## Computed densities of states near the Fermi level of crystals of three elements

The following densities of states near the Fermi level values were obtained from FLEUR calculations with LDA (VWN). The set comprised 12 crystals of three elements. The geometries used were taken from prior relaxations with rVV10. The mean atomic mass was not a result of the calculations. It followed from the chemical formula.

| crystal | structure | DOS within 0.2 eV of the Fermi level (states/eV per atom) | mean atomic mass (u) |
|---|---|---|---|
| Co2CCl2 | P-3m1 | 0.72 | 40 |
| VSnS4 | C2/m | 0.51 | 50 |
| HfVS4 | C2/m | 0.58 | 60 |
| CdGeS2 | P4/mmm | 0.08 | 62 |
| NbWS4 | P-6m2 | 0.45 | 67 |
| CdSnS2 | P4/mmm | 0.19 | 74 |
| V2Ge2Te5 | P-3m1 | 0.90 | 98 |
| NbWSe4 | P-6m2 | 0.48 | 99 |
| Ga2Ge2Te5 | P-3m1 | 0.44 | 103 |
| PtWSe4 | P2/m | 0.56 | 116 |
| NbWTe4 | P-6m2 | 0.57 | 131 |
| PtMoTe4 | P-6m2 | 0.49 | 134 |

The density of states near the Fermi level was highest for V2Ge2Te5 (0.90 states/eV per atom) and lowest for CdGeS2 (0.08 states/eV per atom). The mean atomic mass and the density of states near the Fermi level appeared unrelated for this set.